Listed below are 7 films that contain nickel together with their density of states near the Fermi level and work function. Each value comes from a calculation with r2SCAN+rVV10 in the unnamed code. All calculations used structures that had been relaxed beforehand with r2SCAN.

```
crystal          crystal structure    film  DOS within 0.2 eV of the Fermi level (states/eV per atom)  work function (eV)
FeCo4Ni4(001)               I4/mmm   6.9 Å                                                        1.0                 4.7
TlNi2S2(101)                I4/mmm  10.7 Å                                                        0.9                 4.9
HfCoNiSi2(010)                C2/m   5.5 Å                                                        0.8                 4.7
Ni4PdPt2(11-20)                R3m   5.3 Å                                                        0.7                 4.8
InNiPdSb(100)               Pmn2_1   3.6 Å                                                        0.6                 4.4
Ni3Sn3Bi(010)                   Cm   8.2 Å                                                        0.6                 4.6
GaNiPdAs(100)               Pmn2_1   3.5 Å                                                        0.4                 4.6
```

In most cases, a larger work function goes together with a higher density of states near the Fermi level. Compare Ni4PdPt2(11-20) and FeCo4Ni4(001): the work function is larger for Ni4PdPt2(11-20) (4.8 eV as opposed to 4.7 eV), yet the density of states near the Fermi level of Ni4PdPt2(11-20) is lower, at 0.7 states/eV per atom against 1.0 states/eV per atom. The highest density of states near the Fermi level in the table belongs to FeCo4Ni4(001) (1.0 states/eV per atom), and the lowest belongs to GaNiPdAs(100) (0.4 states/eV per atom). The mean density of states near the Fermi level is 0.6 states/eV per atom for the 3 crystals that contain palladium, and 0.8 states/eV per atom for all the others.